Calculations with PBEsol in Quantum ESPRESSO provided the effective hole masses of the 15 crystals that contain aluminium in the table. The mean atomic mass in the table is determined by the composition alone and is not an output of the calculations.

```
crystal         structure  hole mass (mₑ)  mean atomic mass (u)
Al2Ga2B3As7         I-4m2            0.19                    54
Li3AlGa2O6           C2/m            1.59                    24
Y2Sc2AlGaN6            C2            0.44                    37
LiAlC        half-Heusler            0.42                    15
Al3GaSb2As2         P-4m2            0.15                    68
TaAlO4               C2/m            2.69                    45
Al2O3                 R3m            0.77                    20
Al2GaN3            I4/mmm            0.73                    28
Al3BAs2P2            P3m1            0.29                    38
AlIn3N4                Pc            0.25                    53
Al3SbAsP             Imm2            0.24                    51
Na2LiAlH6           Fm-3m            0.60                     9
Al2GaSb2P              Cm            0.17                    66
AlInAsP        I2_12_12_1            0.28                    62
YScAl2N4             C2/m            0.47                    30
```

TaAlO4 has the largest effective hole mass of all entries, 2.69 mₑ, while Al3GaSb2As2 has the smallest effective hole mass, 0.15 mₑ. In general, the effective hole mass is smaller where the mean atomic mass is higher. One deviation concerns TaAlO4 and LiAlC: with 45 u against 15 u, TaAlO4 has the higher mean atomic mass, yet its effective hole mass, 2.69 mₑ, is larger than the 0.42 mₑ of LiAlC. For the 3 crystals that contain oxygen, the mean effective hole mass is 1.68 mₑ. For the remaining crystals it is 0.35 mₑ. These results do not show that every listed crystal can be prepared. Some of the structures are hypothetical.